### Crystals that contain tellurium: elastic constant C11 and elastic constant C33

The table below lists 12 crystals that contain tellurium with their elastic constant C11 and elastic constant C33, all of them calculated with r2SCAN in GPAW 26.7.0.

\begin{tabular}{lrr}
\hline
crystal & C11 (GPa) & C33 (GPa) \\
\hline
ZnTe (wurtzite) & 86.4 & 103.7 \\
HgCdTe2 (P4/mmm) & 82.4 & 93.4 \\
CdTe (P6\_422) & 66.5 & 75.4 \\
Cd2TeSe (R3m) & 70.0 & 74.5 \\
Zn2HgTe2Se (I-4m2) & 84.2 & 67.6 \\
GaAgTe2 (P-4m2) & 74.5 & 65.7 \\
MgCdHgTe3 (P3m1) & 62.7 & 64.2 \\
ZnCdTe2 (I-42d) & 62.1 & 59.9 \\
ZnCd2Te3 (I-4m2) & 70.3 & 58.7 \\
GaAgHg2Te4 (I-4) & 55.7 & 55.3 \\
Ga2TeSe2 (I4\_1md) & 61.0 & 45.0 \\
HgTe (P3\_121) & 25.0 & 35.2 \\
\hline
\end{tabular}

There is a tendency here: where the elastic constant C33 is higher, the elastic constant C11 is usually higher too. An exception is CdTe: its elastic constant C33 is higher than that of GaAgTe2 (75.4 GPa against 65.7 GPa), yet its elastic constant C11 is lower (66.5 GPa against 74.5 GPa).

Comparing MgCdHgTe3 with ZnCd2Te3 gives another case that breaks the pattern, since MgCdHgTe3 has the higher elastic constant C33, 64.2 GPa compared with 58.7 GPa, and yet its elastic constant C11 of 62.7 GPa is lower than the 70.3 GPa of ZnCd2Te3. ZnTe comes out with the highest elastic constant C11 in the table, 86.4 GPa, while HgTe has the lowest, 25.0 GPa.